# Films with (10-10) faces that contain selenium: band gap, ionisation energy and electron affinity

Below are 11 films with (10-10) faces that contain selenium with their band gap, ionisation energy and electron affinity. We computed them with PBE, using GPAW. The structures were relaxed beforehand with PBEsol.

<table>
<tr><th>crystal</th><th>crystal structure</th><th>film</th><th>band gap (eV)</th><th>ionisation energy (eV)</th><th>electron affinity (eV)</th></tr>
<tr><td>Zn2TeSe(10-10)</td><td>–</td><td>7 Å, Se at the surface</td><td>1.967</td><td>5.723</td><td>3.756</td></tr>
<tr><td>ZnSe(10-10)</td><td>wurtzite</td><td>10.4 Å</td><td>1.813</td><td>5.651</td><td>3.838</td></tr>
<tr><td>CdSe(10-10)</td><td>wurtzite</td><td>3.7 Å</td><td>1.733</td><td>5.545</td><td>3.812</td></tr>
<tr><td>Al6SeC3S2(10-10)</td><td>–</td><td>10 Å, Al at the surface</td><td>1.569</td><td>4.724</td><td>3.155</td></tr>
<tr><td>Al5GaSeC3S2(10-10)</td><td>–</td><td>10 Å, Ga at the surface</td><td>1.484</td><td>4.932</td><td>3.448</td></tr>
<tr><td>Zn2CdSe3(10-10)</td><td>P6_3mc</td><td>10.6 Å</td><td>1.415</td><td>5.548</td><td>4.133</td></tr>
<tr><td>Cd3Se2S(10-10)</td><td>–</td><td>11 Å, S at the surface</td><td>1.340</td><td>5.901</td><td>4.560</td></tr>
<tr><td>Cd4Se3S(10-10)</td><td>–</td><td>15 Å, S at the surface</td><td>1.135</td><td>5.777</td><td>4.641</td></tr>
<tr><td>Al5InSeC3S2(10-10)</td><td>–</td><td>10 Å, In at the surface</td><td>0.905</td><td>4.433</td><td>3.528</td></tr>
<tr><td>Cd3TeSe2(10-10)</td><td>–</td><td>11 Å, Te at the surface</td><td>0.839</td><td>5.026</td><td>4.187</td></tr>
<tr><td>Cd4TeSe3(10-10)</td><td>–</td><td>15 Å, Te at the surface</td><td>0.653</td><td>5.077</td><td>4.424</td></tr>
</table>

Crystals with a higher ionisation energy mostly have a larger electron affinity as well. Zn2TeSe(10-10) is an exception. Its ionisation energy is higher than that of Cd3TeSe2(10-10) (5.723 eV against 5.026 eV), but its electron affinity is smaller (3.756 eV against 4.187 eV). ZnSe(10-10) and Cd4TeSe3(10-10) break the trend too. The ionisation energy is 5.651 eV for ZnSe(10-10) and 5.077 eV for Cd4TeSe3(10-10), so it is higher for ZnSe(10-10). The electron affinity is 3.838 eV for ZnSe(10-10) and 4.424 eV for Cd4TeSe3(10-10), so ZnSe(10-10)'s electron affinity is smaller. For the 3 crystals that contain carbon, the ionisation energy averages 4.696 eV. The remaining crystals average 5.531 eV. The highest ionisation energy is found for Cd3Se2S(10-10) (5.901 eV), the lowest ionisation energy for Al5InSeC3S2(10-10) (4.433 eV). Zn2TeSe(10-10) and Cd4Se3S(10-10) have nearly the same ionisation energy (5.723 eV and 5.777 eV). Their electron affinity differs clearly: 3.756 eV against 4.641 eV.